# Overview of band gaps for crystals that contain germanium

For 15 crystals that contain germanium, the table lists band gaps. These are calculated values, obtained with TPSS in VASP. I should mention that the crystal structures were relaxed beforehand with r2SCAN+rVV10, not with the method used here. The mean atomic masses come straight from the chemical formulae rather than from the calculations.

| crystal | structure | band gap (eV) | mean atomic mass (u) |
|---|---|---|---|
| GeSe | Pnma | 0.90 | 75.80 |
| GeSnSe2 | P2_1/c | 0.82 | 87.32 |
| GeSnSe2 | Pmc2_1 | 0.73 | 87.32 |
| GeSnSe2 | P2_1/m | 0.61 | 87.32 |
| Ge2Sn2Se3S | Pm | 0.56 | 81.46 |
| GeSnSe2 | Pmn2_1 | 0.55 | 87.32 |
| GeSb2Te3Se | Pm | 0.23 | 111.13 |
| SiGe4C3 | Pmm2 | 0.20 | 44.33 |
| GeSb2Te4 | I-4m2 | 0.00 | 118.08 |
| GeSb2Te4 | R-3m | 0.00 | 118.08 |
| HfSi4Ge2C3 | R3m | 0.00 | 47.21 |
| Si4Ge2SnC3 | R3m | 0.00 | 41.23 |
| Ge3Sb2Te4Se2 | R3m | 0.00 | 102.70 |
| SiGe3C2 | P3m1 | 0.00 | 45.00 |
| Si4Ge2PbC3 | R3m | 0.00 | 50.08 |

As far as this table goes, knowing the band gap of a crystal tells you little about its mean atomic mass. The 8 crystals that contain selenium have a mean band gap of 0.55 eV, compared with 0.03 eV for the rest.